**Effective electron mass, effective hole mass and minimum direct gap of crystals of four elements**

Calculations with r2SCAN+D3(BJ) in the unnamed plane-wave code gave effective electron mass, effective hole mass and minimum direct gap for 13 crystals of four elements, as tabulated below. Geometries come from an earlier relaxation with r2SCAN. Not every crystal here is known to be makeable, since calculations of this kind do not show that. Some exist only on paper.

<table>
<tr><th>crystal</th><th>electron mass (mₑ)</th><th>hole mass (mₑ)</th><th>minimum direct gap (eV)</th></tr>
<tr><td>Ca2LaTaO6 (C2/m)</td><td>0.81</td><td>2.28</td><td>4.157</td></tr>
<tr><td>KScZr2O6 (Amm2)</td><td>1.63</td><td>1.80</td><td>4.227</td></tr>
<tr><td>KScTi2O6 (Amm2)</td><td>2.96</td><td>1.61</td><td>3.481</td></tr>
<tr><td>GaAuSiSe4 (I-4)</td><td>0.17</td><td>1.32</td><td>1.580</td></tr>
<tr><td>Al2GaInO6 (Cm)</td><td>0.31</td><td>1.10</td><td>3.215</td></tr>
<tr><td>La3Si2N3O4 (I-4m2)</td><td>0.51</td><td>1.06</td><td>2.174</td></tr>
<tr><td>La3Ti2N3O4 (I-4m2)</td><td>0.49</td><td>0.63</td><td>1.390</td></tr>
<tr><td>GaCuSiSe4 (I-4)</td><td>0.22</td><td>0.46</td><td>1.881</td></tr>
<tr><td>YSc5In2N8 (R3m)</td><td>0.49</td><td>0.44</td><td>1.672</td></tr>
<tr><td>Zn2Cd3Se2S3 (R3m)</td><td>0.14</td><td>0.42</td><td>1.213</td></tr>
<tr><td>Zn2BeSe2S (P3m1)</td><td>0.18</td><td>0.36</td><td>2.534</td></tr>
<tr><td>MgZn2Cd2Te5 (R3m)</td><td>0.12</td><td>0.31</td><td>1.296</td></tr>
<tr><td>Bi4AsIO4 (C2/m)</td><td>0.17</td><td>0.22</td><td>0.661</td></tr>
</table>

At the top of the effective electron mass range is KScTi2O6 with 2.96 mₑ. At the bottom is MgZn2Cd2Te5 with 0.12 mₑ. Effective electron mass generally follows minimum direct gap: crystals whose minimum direct gap is larger mostly have a larger effective electron mass. Compare Zn2BeSe2S and La3Ti2N3O4: Zn2BeSe2S has the larger minimum direct gap (2.534 eV, 1.390 eV), yet its effective electron mass of 0.18 mₑ is smaller than that of La3Ti2N3O4, 0.49 mₑ. Al2GaInO6 and La3Si2N3O4 also break the tendency. Al2GaInO6 has the larger minimum direct gap of the two, 3.215 eV against 2.174 eV, but its effective electron mass of 0.31 mₑ is smaller than the 0.51 mₑ of La3Si2N3O4. Of the crystals, 3 contain scandium. Their effective electron mass averages 1.69 mₑ, against 0.31 mₑ for the remainder.